# Gap between filled and empty levels, substitution energy and change in volume per atom, calculated for point defects in crystals that contain strontium

This table holds calculated gap between filled and empty levels, substitution energy and change in volume per atom for 19 point defects in crystals that contain strontium. The method was PBEsol, and the program was the unnamed code.

```
crystal    crystal structure                      defect  gap between filled and empty levels (eV)  substitution energy (eV)  change in volume (%)
Sr3SnO                 Pm-3m  Sb-doped, cell of 35 atoms                                      0.00                      -0.4                  -0.3
SrBi2O6                P-31m  Se-doped, cell of 27 atoms                                      0.35                       2.2                   4.5
SrCu2S2               I4/mmm   P-doped, cell of 25 atoms                                      0.00                       1.4                   0.5
Sr2MgB2S6               C2/m   N-doped, cell of 33 atoms                                      0.45                       1.5                  -0.9
SrHfO3                I4/mcm  Zr-doped, cell of 40 atoms                                      4.03                       0.2                   0.2
Sr2GeS4               P2_1/m  Ca-doped, cell of 28 atoms                                      2.15                       0.4                  -1.0
SrN6                    Fddd   O-doped, cell of 42 atoms                                      1.07                      -0.5                  -0.4
SrCd2AsP                P4mm  Ga-doped, cell of 30 atoms                                      0.00                       0.4                  -0.5
Sr2TaAlO6              Fm-3m  Zn-doped, cell of 40 atoms                                      0.00                       6.3                   1.3
Sr4SnO6                 R-3c  Bi-doped, cell of 44 atoms                                      0.16                       2.9                   1.7
SrO2                    Cmcm  Sc-doped, cell of 48 atoms                                      0.52                      -1.1                  -4.5
Sr2TiO4               I4/mmm  Se-doped, cell of 35 atoms                                      1.52                       6.1                   6.4
SrSnO3                  Imma  Ge-doped, cell of 30 atoms                                      1.73                       0.2                  -2.7
SrTe               rock salt  Hg-doped, cell of 32 atoms                                      0.62                       4.3                  -1.2
SrTiO3                I4/mcm   S-doped, cell of 40 atoms                                      1.61                       4.3                   3.2
Sr2As                 I4/mmm  Ge-doped, cell of 30 atoms                                      0.00                       1.1                   0.2
SrMoO4                I4_1/a  Ba-doped, cell of 48 atoms                                      3.74                       0.2                   1.7
Sr3V2O8                 R-3m  Ta-doped, cell of 26 atoms                                      3.69                      -0.2                   3.1
SrTiGeO5              P2_1/c   V-doped, cell of 32 atoms                                      0.00                      -1.6                   0.5
```

Substitution energy and gap between filled and empty levels show no clear relation in this table.

Energies are given for neutral defects, with the pure elements as the source and sink of atoms.